This table contains the formation energy, density and mean nearest-neighbour distance of 10 crystals that contain copper. All values were obtained from calculations with PBEsol in the unnamed code.

```
crystal,formation energy (eV/atom),density (g/cm³),mean nearest-neighbour distance (Å)
CuSi4 (Ccce),0.1775,4.10,2.42
LiCuO (I4/mmm),-1.2018,4.29,1.87
Cu4BiSb3S8 (Pm),-0.3061,5.55,2.33
Sr2CaMgCu4As4 (C2/m),-0.6908,5.58,2.61
Ti2CuAg (P4/mmm),-0.0108,7.39,2.68
Al6Cu3PtRu2 (P4/mmm),-0.5381,7.83,2.57
CeCuSn (P6_3/mmc),-0.4351,8.01,2.81
Cu2Sn (cubic Laves),0.0217,9.01,2.67
GaCu6Sn (P-6m2),-0.0513,9.13,2.57
ThCu2Sn2 (P4/nmm),-0.3875,9.79,2.69
```

The highest density in the table belongs to ThCu2Sn2, at 9.79 g/cm³, while the lowest is that of CuSi4, at 4.10 g/cm³. On the whole, the mean nearest-neighbour distance is larger where the density is higher.

Compared with Ti2CuAg, GaCu6Sn has the higher density (9.13 g/cm³ against 7.39 g/cm³) and nevertheless the smaller mean nearest-neighbour distance (2.57 Å against 2.68 Å), contrary to the tendency. The 4 crystals that contain tin have a mean density of 8.98 g/cm³, against 5.79 g/cm³ for the remaining crystals.